Calculated band gap and maximum atomic spin moment for single layers

Calculated data: band gap and maximum atomic spin moment of 17 single layers. Method: HSEsol. Program: VASP. The crystal structures come from an earlier relaxation with PBE.

```
crystal    band gap (eV)  max. spin moment of an atom (μB)
CuF2                 4.5                               0.8
CoCl2                4.0                               2.7
CrCl3                3.9                               3.0
V2WMoO10             2.6                               1.0
MnBiSbTe4            1.0                               4.5
MnPtSeS3             0.9                               3.5
MnPtSe3S             0.5                               3.6
VTeSe                0.4                               1.4
VAsBr                0.0                               1.2
CoBiSbTe4            0.0                               1.5
MnFeP2Te6            0.0                               4.1
VAsCl                0.0                               1.3
MnPTe3               0.0                               4.4
CrSe2                0.0                               3.0
NbCrS4               0.0                               2.9
FeBiSbTe4            0.0                               3.5
FeTe                 0.0                               2.9
```

Sorting by band gap does not put the maximum atomic spin moment in any clear order. The largest maximum atomic spin moment is that of MnBiSbTe4, at 4.5 μB. The smallest maximum atomic spin moment is that of CuF2, at 0.8 μB. Mean maximum atomic spin moment: 4.0 μB for the 5 crystals that contain manganese, 2.1 μB for the rest.